Calculated values of band gaps follow for 12 crystals of space group R-3 that contain oxygen. Method: PBE. Program: VASP 6.6.1. Before these calculations, the structures were relaxed with PBEsol. The calculations do not give the mean atomic mass. The formula fixes it.

```
crystal      mean atomic mass (u)  band gap (eV)
TiFeO3                         30           0.00
La2ScFeO6                      47           0.00
Na2NbOsO6                      43           0.00
AlGa3O6                        33           3.34
ZnCdC2O6                       30           3.37
Al3InO6                        29           3.71
Ba2LaTaO6                      69           3.72
LiNbO3                         30           3.98
KNbO3                          36           3.99
La4ZrHf2O12                    63           4.14
La2ScAlO6                      45           4.40
Al3GaO6                        25           4.83
```

The band gap does not follow the mean atomic mass in any clear way in this set. For crystals that contain aluminium (4 of them), the average band gap is 4.07 eV. For the others it is 2.40 eV.